For 10 crystals of two elements, the table gives the Young's modulus, elastic constant C13, elastic constant C44 and mean nearest-neighbour distance as calculated with PET-OMAD-S in UPET 0.3.1.

| crystal | structure | Young's modulus (GPa) | C13 (GPa) | C44 (GPa) | mean nearest-neighbour distance (Å) |
|---|---|---|---|---|---|
| AgSe3 | P4/mmm | 29 | 19.70 | 1 | 2.58 |
| SiSe2 | P4_12_12 | 37 | 9.64 | 26 | 2.27 |
| SrSi2 | P6/mmm | 43 | 19.64 | 40 | 2.68 |
| WSe3 | P6/mmm | 72 | 20.96 | 10 | 2.45 |
| HfH2 | I4/mmm | 86 | 133.52 | 38 | 2.03 |
| AgW4 | I4/m | 219 | 224.34 | 121 | 2.72 |
| Si2B13 | R-3m | 224 | 10.49 | 75 | 1.79 |
| W3Mo4 | R3m | 278 | 211.36 | 111 | 2.72 |
| OsB2 | P6_3/mmc | 431 | 218.67 | 195 | 1.97 |
| VN | NiAs type | 561 | 192.38 | 264 | 2.05 |

Crystals with a higher elastic constant C44 mostly have a higher Young's modulus as well. SiSe2 and WSe3 break the tendency. The elastic constant C44 is higher for SiSe2 (26 GPa, against 10 GPa), while the Young's modulus is lower for SiSe2 (37 GPa, against 72 GPa).